# Table of outward shift of the neighbours, gap between filled and empty levels, maximum shift of a host atom and defect formation energy for point defects in crystals that contain tin

The table below lists the outward shift of the neighbours, gap between filled and empty levels, maximum shift of a host atom and defect formation energy of 9 point defects in crystals that contain tin, all calculated with PBE in the unnamed code.

| crystal | crystal structure | defect | mean outward shift of neighbours (Å) | gap between filled and empty levels (eV) | max. shift of a host atom (Å) | defect formation energy (eV) |
|---|---|---|---|---|---|---|
| Si5Ge4Sn | Imm2 | Si vacancy (site 4 of 5), cell of 49 atoms | -0.608 | 0.000 | 2.4 | 0.75 |
| Si3Ge10Sn3 | Imm2 | Ge-on-Sn antisite (next to 2 Ge and 2 Si), cell of 32 atoms | -0.113 | 0.000 | 0.1 | -0.04 |
| TiPtSn | half-Heusler | Sn vacancy, cell of 23 atoms | -0.005 | 0.000 | 0.0 | 4.01 |
| Si4SnC5 | R3m | C vacancy (site 2 of 5), cell of 29 atoms | -0.014 | 0.000 | 0.2 | 4.64 |
| Ge5SnN8 | Pm | N vacancy (site 4 of 8), cell of 27 atoms | -0.066 | 0.000 | 0.1 | 2.12 |
| Si3Sn | P-4m2 | Si-on-Sn antisite, +1.6% biaxial strain in the (001) plane, cell of 32 atoms | -0.180 | 0.396 | 0.2 | 0.29 |
| ZnSn2O3 | – | O vacancy (next to 1 Sn and 3 Zn), sheet, cell of 35 atoms | -0.047 | 1.828 | 1.1 | 3.24 |
| SnSiO4 | Cmmm | O vacancy (3-fold site), cell of 23 atoms | 0.137 | 2.094 | 0.2 | 3.51 |
| Si3SnO8 | Immm | Sn-on-Si antisite (4-fold site), cell of 36 atoms | 0.217 | 3.136 | 0.2 | 3.83 |

As a rule, though not a strict one, the defect formation energy increases along with the outward shift of the neighbours. One departure concerns the Ge-on-Sn antisite in Si3Ge10Sn3 and the Si vacancy in Si5Ge4Sn. With -0.113 Å, the Ge-on-Sn antisite in Si3Ge10Sn3 has a larger outward shift of the neighbours than the Si vacancy in Si5Ge4Sn with -0.608 Å, but its defect formation energy is lower: -0.04 eV compared with 0.75 eV.

The defect formation energy ranges from -0.04 eV for the Ge-on-Sn antisite in Si3Ge10Sn3 to 4.64 eV for the C vacancy in Si4SnC5. Averaged over the 3 crystals that contain germanium, the defect formation energy is 0.94 eV. For the remaining crystals it is 3.25 eV.